## Results for crystals of space group P-43m: density and volume per atom

Listed below are the density and volume per atom of 9 crystals of space group P-43m, as calculated with MACE-MPA-0 using MACE. The mean atomic mass is given for reference and is derived from the chemical formula alone.

| crystal | density (g/cm³) | volume per atom (Å³) | mean atomic mass (u) |
|---|---|---|---|
| AlGa7Pt4 | 10.0 | 17.981 | 108 |
| Zr4H7O | 5.6 | 9.588 | 32 |
| Ga4BiP3 | 5.1 | 23.778 | 73 |
| Zn4S3O | 4.3 | 17.869 | 47 |
| ScB3N4 | 3.6 | 7.795 | 17 |
| MgZn3S4 | 3.5 | 20.910 | 44 |
| AlB3N4 | 3.4 | 7.051 | 14 |
| Sc3AlN4 | 3.3 | 13.651 | 27 |
| Na3Li5O4 | 2.1 | 10.879 | 14 |

Where the mean atomic mass is higher, the volume per atom is mostly larger too. This trend is not followed by ScB3N4 and Na3Li5O4. For ScB3N4, the mean atomic mass is 17 u and the volume per atom is 7.795 Å³, while for Na3Li5O4 they are 14 u and 10.879 Å³. Thus the mean atomic mass of ScB3N4 is higher, but its volume per atom is smaller.